Using r2SCAN as implemented in VASP, the effective hole mass, band gap and mean nearest-neighbour distance were calculated for 15 crystals that contain scandium. The results are shown below. Keep in mind that the mean atomic mass needs no calculation of this kind, since the formula alone fixes it.

| crystal | hole mass (mₑ) | mean atomic mass (u) | band gap (eV) | mean nearest-neighbour distance (Å) |
|---|---|---|---|---|
| ScAl3N4 (Pm) | 2.944 | 22.7 | 4.147 | 1.9022 |
| Sc2Se3 (R-3c) | 0.339 | 65.4 | 1.466 | 2.6839 |
| KScSn2O6 (P4/mmm) | 1.472 | 41.7 | 2.291 | 2.1519 |
| ScAl2GaSe6 (R3) | 0.859 | 64.2 | 1.127 | 2.5452 |
| YScIn2N4 (P4mm) | 0.745 | 52.4 | 1.023 | 2.2707 |
| ScB4N5 (R3m) | 0.709 | 15.8 | 1.556 | 1.6015 |
| MgSc4ZnS8 (F-43m) | 0.530 | 37.6 | 1.418 | 2.4489 |
| LuYSc2Ta4O16 (C2) | 2.095 | 55.6 | 4.301 | 1.9540 |
| Y3ScAl2N6 (Pmmm) | 0.361 | 37.5 | 0.909 | 2.2818 |
| ScAlIn2N4 (C2/m) | 0.488 | 44.7 | 2.016 | 2.1784 |
| Sc3Al2InN6 (C2) | 0.518 | 32.3 | 1.724 | 2.1262 |
| ScIn2N3 (P-3m1) | 0.429 | 52.8 | 1.620 | 2.2957 |
| ScTlS2 (P6_3/mmc) | 0.348 | 78.4 | 1.206 | 2.7525 |
| LaYSc2O6 (P-3m1) | 1.645 | 41.4 | 3.703 | 2.1184 |
| LaScAl2O6 (R32) | 1.030 | 33.4 | 4.185 | 1.9619 |

As a rule, the mean atomic mass and the mean nearest-neighbour distance rise together here, although the rule need not hold for every pair. A case that runs against it is LuYSc2Ta4O16, whose mean atomic mass of 55.6 u exceeds the 37.5 u of Y3ScAl2N6, while its mean nearest-neighbour distance of 1.9540 Å is smaller than the value for Y3ScAl2N6, 2.2818 Å. In this set, no crystal has a mean nearest-neighbour distance above that of ScTlS2 (2.7525 Å), and none has one below that of ScB4N5 (1.6015 Å).

The calculations say nothing about whether each of these crystals can be made. Some of them exist only on paper so far.